We calculated the formation energy, density and band gap of 13 crystals that contain germanium with AM05 in SIESTA 5.4.2. The results are collected in the table below. The mean atomic mass follows from the chemical formula alone, so it is not a calculated result.

```
crystal        structure  mean atomic mass (u)  formation energy (eV/atom)  density (g/cm³)  band gap (eV)
Mg4SiGeO8           P3m1                    23                      -2.509            3.518          3.745
SiGe         zinc blende                    50                       0.021            3.845          0.630
Ge5Sn2C               Pm                    77                       0.542            5.442          0.000
Hf3SiGe2N8            Pm                    59                      -1.014            6.871          1.977
ZrHfSiGeO8          Pmmm                    42                      -2.621            6.327          1.287
CoNi3Si2Ge2           Pm                    55                      -0.450            7.334          0.000
Li4SiGeS6             P1                    27                      -1.034            2.212          2.460
Ge2SeS              R-3m                    64                      -0.258            5.089          0.000
SiGe                Imm2                    50                       0.023            3.858          0.449
Si14GeSn           P-42m                    37                       0.040            2.865          0.236
Ag2PdGeO4          I-4m2                    57                      -0.482            7.879          0.000
ZnCu2Ge          Heusler                    66                       0.069            8.313          0.000
TiVSi2Ge2           F222                    50                      -0.490            5.948          0.000
```

As a rule of thumb for this table, the larger the band gap, the lower the mean atomic mass. Not every pair of crystals follows it. The tendency does not hold for Hf3SiGe2N8 and Si14GeSn. For Hf3SiGe2N8, the band gap is 1.977 eV and the mean atomic mass is 59 u. For Si14GeSn, they are 0.236 eV and 37 u. So Hf3SiGe2N8 has the larger band gap but the higher mean atomic mass. If we take the 9 crystals that contain silicon, their average band gap is 1.198 eV. The remaining crystals average 0.000 eV.